What the table holds is the electron affinity and mean nearest-neighbour distance of 14 films with (010) faces, and every value comes from a PBEsol calculation run in the unnamed code.

| crystal | crystal structure | film | electron affinity (eV) | mean nearest-neighbour distance (Å) |
|---|---|---|---|---|
| ZrHfO4(010) | Pmmn | 5.4 Å | 2.193 | 2.062 |
| CaO2(010) | C2/c | 8.9 Å | 1.340 | 1.753 |
| Sc3GaIn2N6(010) | C2/m | 14.4 Å | 3.394 | 2.151 |
| LaTaO4(010) | C2/c | 11.4 Å | 2.988 | 1.954 |
| Lu3InN4(010) | C2/m | 6.7 Å | 3.117 | 2.163 |
| Na2Ag3Cl5(010) | C2/m | 5.9 Å | 3.399 | 2.568 |
| VTlO3(010) | Pbcm | 5.5 Å | 4.015 | 1.851 |
| CdBiBrO2(010) | P2_1/m | 6.3 Å | 3.084 | 2.223 |
| Ge3Sn3Te3SeS2(010) | Cm | 12.4 Å | 4.061 | 2.617 |
| Ga2In2Te5S(010) | Cm | 4.2 Å | 4.131 | 2.552 |
| ScAlN2(010) | Pna2_1 | 6.8 Å | 2.109 | 1.888 |
| AlGa4InAs6(010) | Cm | 12.2 Å | 4.240 | 2.451 |
| ScGe2SbTe5(010) | Cm | 8.9 Å | 4.409 | 2.780 |
| AlIn2P3(010) | Imm2 | 18.2 Å | 4.124 | 2.423 |

Of all the crystals here, ScGe2SbTe5(010) gives the largest electron affinity, 4.409 eV, and CaO2(010) the smallest electron affinity, 1.340 eV. Most of the time, the crystal with the larger mean nearest-neighbour distance is also the one with the larger electron affinity. Not every pair fits. With 2.223 Å, CdBiBrO2(010) has a larger mean nearest-neighbour distance than VTlO3(010) (1.851 Å), and still its electron affinity of 3.084 eV is smaller than that of VTlO3(010), 4.015 eV. Split the table into the 3 crystals that contain tellurium and the others, and the mean electron affinity is 4.200 eV for the first group and 3.091 eV for the second. Look at VTlO3(010) and ScAlN2(010). Their mean nearest-neighbour distance is nearly the same (1.851 Å, 1.888 Å), but the electron affinity is not: 4.015 eV for VTlO3(010), 2.109 eV for ScAlN2(010).